Here we list distance to the site's neighbours and change in volume per atom for 9 point defects in crystals that contain germanium. The calculations used rev-vdW-DF2 and were run in VASP.

| crystal | crystal structure | defect | mean distance to neighbours (Å) | change in volume (%) |
|---|---|---|---|---|
| GeBi4Te7 | P-3m1 | 4.76% As | 3.076 | -1.820 |
| Sc4GeTe7 | P-3m1 | I-doped, cell of 36 atoms | 3.162 | 0.407 |
| CdGe2I6 | P-3m1 | In-doped, cell of 36 atoms | 3.124 | 0.728 |
| Ge2Bi2Te5 | P-3m1 | As-doped, cell of 36 atoms | 2.924 | -1.953 |
| Ge3F8 | P2_1/c | 8.33% P | 1.638 | 1.454 |
| GeBi3SbTe7 | P3m1 | 14.3% As | 2.876 | -5.150 |
| Ge3SnSe3S | Pm | 16.7% Sb | 2.888 | 1.544 |
| Ge4TeSeS2 | Pm | 12.5% P | 2.447 | -0.446 |
| Ge2Sb2Te5 | P-3m1 | 25% Sn | 3.134 | -0.892 |

The largest distance to the site's neighbours belongs to I-doped Sc4GeTe7 (3.162 Å). The smallest distance to the site's neighbours belongs to Ge3F8 with 8.33% P (1.638 Å). The change in volume per atom does not follow the distance to the site's neighbours in any clear way in these data. The distance to the site's neighbours is almost equal for GeBi3SbTe7 with 14.3% As and Ge3SnSe3S with 16.7% Sb, at 2.876 Å and 2.888 Å. The change in volume per atom is not: -5.150 % for GeBi3SbTe7 with 14.3% As, 1.544 % for Ge3SnSe3S with 16.7% Sb.